Using VASP 6.6.1 with MS2, we computed the band gap and ionisation energy of 13 films with (001) faces. The table summarizes the results. All crystal structures used here come from an earlier relaxation with PBEsol.

```
crystal        crystal structure                     film  band gap (eV)  ionisation energy (eV)
MgZnO2(001)                    –  11 Å, Zn at the surface            1.5                    4.47
PbSe(001)                      –   9 Å, Pb at the surface            0.9                    4.58
HfTiO4(001)                 P2_1                    5.0 Å            2.9                    4.77
ZnO(001)               rock salt                    8.5 Å            0.8                    5.17
MgS(001)               rock salt                   12.9 Å            3.3                    5.68
SnF2(001)               P4_12_12                   12.4 Å            3.5                    5.84
RbCl(001)              rock salt                   16.4 Å            5.4                    6.24
Na2Li3F5(001)                  –  10 Å, Na at the surface            5.9                    6.52
WPbO4(001)                I4_1/a                    8.9 Å            3.0                    7.06
MgTa2O6(001)            P4_2/mnm                   18.4 Å            2.9                    7.62
RbTcO4(001)               I4_1/a                   13.1 Å            3.8                    7.65
LiF(001)                       –  10 Å, Li at the surface            7.2                    7.87
SiO2(001)               P4_32_12                    9.1 Å            3.6                    8.06
```

The highest ionisation energy in the table belongs to SiO2(001) (8.06 eV), the lowest to MgZnO2(001) (4.47 eV). Looking across the table, band gap and ionisation energy mostly move together, a larger band gap usually meaning a higher ionisation energy. Compare SnF2(001) and MgTa2O6(001): SnF2(001) has the larger band gap, 3.5 eV against 2.9 eV, yet its ionisation energy of 5.84 eV is lower than the 7.62 eV found for MgTa2O6(001).